**Calculated surface energy, ionisation energy, minimum direct gap and electron affinity for films with (110) faces that contain oxygen**

Here are 8 films with (110) faces that contain oxygen with their surface energy, ionisation energy, minimum direct gap and electron affinity. The values come from PBE calculations run in GPAW 26.7.0.

```
crystal         crystal structure    film  surface energy (J/m²)  ionisation energy (eV)  minimum direct gap (eV)  electron affinity (eV)
BaSrO2(110)                P4/mmm   8.2 Å                   0.36                    3.05                      1.9                    1.20
SrCO3(110)                   Pnma   5.6 Å                   0.48                    5.83                      3.5                    2.30
ZrO2(110)                I4_1/amd   7.1 Å                   1.53                    5.90                      3.2                    2.67
Ba2ZnMoO6(110)              Fm-3m   5.8 Å                   0.65                    5.26                      2.2                    3.20
TaBiO4(110)              I4_1/amd   8.0 Å                   0.56                    7.37                      3.0                    4.38
NbNO(110)                  I4_1md   4.2 Å                   1.48                    5.54                      1.1                    4.49
ZnO(110)              zinc blende   6.5 Å                   0.87                    5.99                      1.3                    4.65
SiO2(110)                  C222_1  13.2 Å                   1.72                    6.54                      1.6                    4.94
```

On the whole, surface energy goes up with electron affinity: where the electron affinity is larger, the surface energy tends to be higher too. This does not hold for TaBiO4(110) and ZrO2(110), though: the electron affinity of TaBiO4(110) is larger (4.38 eV compared with 2.67 eV), yet its surface energy is lower than that of ZrO2(110) (0.56 J/m² compared with 1.53 J/m²). The highest surface energy belongs to SiO2(110) (1.72 J/m²), the lowest to BaSrO2(110) (0.36 J/m²).